For 10 films with (110) faces, the ionisation energy and surface energy come from calculations with PBE in GPAW. The table collects them.

```
crystal      crystal structure    film  ionisation energy (eV)  surface energy (J/m²)
AlCuS2(110)              I-42d   5.7 Å                    5.70                  0.464
SrS(110)             rock salt   6.4 Å                    3.76                  0.879
NaAgO(110)        half-Heusler   6.0 Å                    3.96                  0.234
BaTe(110)            rock salt  10.0 Å                    4.07                  0.482
MgHfN2(110)              I-42d   3.4 Å                    3.93                  1.630
BP(110)            zinc blende   7.9 Å                    5.69                  1.964
NaS2(110)                I-42d  10.3 Å                    5.43                  0.231
HgSe(110)          zinc blende  11.1 Å                    5.33                  0.155
PbSe(110)            rock salt  11.0 Å                    4.46                  0.413
CdF2(110)             fluorite   7.7 Å                    7.45                  0.477
```

BP(110) has the highest surface energy in the table, 1.964 J/m². HgSe(110) has the lowest, 0.155 J/m². The surface energy does not follow the ionisation energy in any clear way here. AlCuS2(110) and BP(110) have nearly the same ionisation energy, 5.70 eV and 5.69 eV. Their surface energies differ clearly, with 0.464 J/m² against 1.964 J/m².